Point defects in crystals that contain gallium: maximum gap near the Fermi level and maximum atomic spin moment

The 9 point defects in crystals that contain gallium in the following table are characterised by their maximum gap near the Fermi level and maximum atomic spin moment, each value being the result of a calculation with PBEsol in Quantum ESPRESSO 7.5.

```
crystal	crystal structure	defect	max. gap near the Fermi level (eV)	max. spin moment of an atom (μB)
ScGaN2	P3m1	Sc vacancy, cell of 35 atoms	1.16	0.530
AlGaIn2O6	R3	Hg-doped, cell of 40 atoms	1.29	0.165
Ga2CdO4	spinel	Cd vacancy, cell of 27 atoms	1.57	0.405
AlGaO3	R-3	Pb-doped, cell of 40 atoms	1.97	0.134
Al5Ga3N8	P3m1	4.17% C	2.48	0.320
Ga2O3	R-3c	Zn-doped, cell of 40 atoms	2.50	0.116
GaAl3N4	P-43m	6.25% C	2.53	0.292
AlGa2InO6	R3	Ga vacancy (site 2 of 2), cell of 39 atoms	2.56	0.339
Al3GaO6	R3	Al vacancy (site 3 of 3), cell of 39 atoms	4.53	0.339
```

- The maximum atomic spin moments range from 0.116 μB for Zn-doped Ga2O3 up to 0.530 μB for the Sc vacancy in ScGaN2.
- No clear connection between the maximum atomic spin moment and the maximum gap near the Fermi level can be made out in this table.
- The 6 crystals that contain oxygen have a mean maximum atomic spin moment of 0.250 μB, whereas the others average 0.381 μB.